# Calculated surface energy and mean nearest-neighbour distance for films with (100) faces

I used MACE with MACE-MPA-0 to calculate the surface energy and mean nearest-neighbour distance of the 8 films with (100) faces in this table.

| crystal | crystal structure | film | surface energy (J/m²) | mean nearest-neighbour distance (Å) |
|---|---|---|---|---|
| Sr2InSbN4(100) | C2/m | 11.6 Å | 1.230 | 2.301 |
| GaIn2SbAs2(100) | Imm2 | 4.3 Å | 0.385 | 2.556 |
| Bi2SO2(100) | I4/mmm | 3.8 Å | 0.306 | 2.295 |
| SrTiO3(100) | I4/mcm | 8.2 Å | 0.959 | 2.019 |
| Ag3Sn(100) | Pmmn | 9.8 Å | 0.577 | 2.989 |
| HfAl3(100) | I4/mmm | 7.9 Å | 1.624 | 2.794 |
| CuAu(100) | Pmmn | 8.4 Å | 1.105 | 2.577 |
| Sc2O3(100) | C2/m | 5.6 Å | 0.892 | 2.036 |

The mean nearest-neighbour distance ranges from 2.019 Å for SrTiO3(100) to 2.989 Å for Ag3Sn(100). I see no clear relation between mean nearest-neighbour distance and surface energy in this table. The mean nearest-neighbour distance is almost equal for Sr2InSbN4(100) and Bi2SO2(100), 2.301 Å against 2.295 Å, yet the surface energy differs clearly, 1.230 J/m² against 0.306 J/m².